Here you find 12 crystals of space group F-43m with their volume per atom, formation energy and density of states near the Fermi level, each calculated with PBE in SIESTA.

```
crystal   volume per atom (Å³)  formation energy (eV/atom)  DOS within 0.2 eV of the Fermi level (states/eV per atom)
MnCoNiSn                13.954                     -0.0809                                                      0.809
MnCoNiPb                14.881                      0.2587                                                      0.761
CaLaMg4                 28.128                     -0.1302                                                      0.653
NiCuAuSn                15.869                      0.1552                                                      0.530
Mg2TlCd                 24.602                      0.0414                                                      0.488
InNiCu2                 13.861                      0.0193                                                      0.435
Mg2InTl                 26.088                      0.0307                                                      0.397
MgAu4Sn                 20.653                     -0.1432                                                      0.340
ZnGaAgPt                15.880                     -0.2134                                                      0.335
Li2AlAg                 15.927                     -0.2576                                                      0.329
BaInCuH6                13.213                     -0.1009                                                      0.130
BaAlCuH6                12.007                     -0.1960                                                      0.073
```

The formation energy is highest for MnCoNiPb, at 0.2587 eV/atom, and lowest for Li2AlAg, at -0.2576 eV/atom. As the formation energy rises, the density of states near the Fermi level tends to rise too.

Mg2InTl and CaLaMg4 go against the tendency. The formation energy of Mg2InTl is higher (0.0307 eV/atom, compared with -0.1302 eV/atom), and still its density of states near the Fermi level is lower: 0.397 states/eV per atom compared with 0.653 states/eV per atom. The 4 crystals that contain nickel have a mean formation energy of 0.0881 eV/atom. The others average -0.1212 eV/atom. Compared with measurements, PBE typically gives slightly larger volumes and therefore slightly lower densities.